# Table of calculated gap between filled and empty levels and maximum atomic spin moment for point defects in crystals that contain nitrogen

All values of gap between filled and empty levels and maximum atomic spin moment in the table refer to 9 point defects in crystals that contain nitrogen and were computed with SIESTA 5.4.2 at the PBEsol level. The crystal structures used in these calculations had previously been relaxed at the r2SCAN level.

| crystal | crystal structure | defect | gap between filled and empty levels (eV) | max. spin moment of an atom (μB) |
|---|---|---|---|---|
| SiN2 | Pa-3 | Sb-doped, cell of 24 atoms | 0.000 | 0.214 |
| Si3Ge3N8 | R3 | Bi-doped, cell of 28 atoms | 0.000 | 0.254 |
| Al3B4N7 | R3m | 4.76% C | 0.000 | 0.483 |
| ScAlInN3 | P3m1 | N vacancy (next to 3 In and 1 Sc), cell of 47 atoms | 0.000 | 0.125 |
| TiPN3 | Amm2 | V-doped, cell of 30 atoms | 0.089 | 0.672 |
| AlIn2N3 | P3m1 | In vacancy (site 3 of 4), cell of 35 atoms | 0.128 | 0.690 |
| YGa2N3 | P3m1 | Ga vacancy (site 1 of 2), cell of 23 atoms | 0.182 | 0.800 |
| AlBN2 | R3m | N vacancy (next to 1 B), cell of 27 atoms | 0.279 | 0.271 |
| AlN | zinc blende | Fe-doped, cell of 54 atoms | 1.127 | 3.768 |

A larger maximum atomic spin moment is mostly found in crystals whose gap between filled and empty levels is also larger. For the N vacancy in AlBN2 and V-doped TiPN3 the tendency does not hold. With 0.279 eV, the gap between filled and empty levels of the N vacancy in AlBN2 is larger than the 0.089 eV of V-doped TiPN3, yet its maximum atomic spin moment, 0.271 μB, is smaller than 0.672 μB.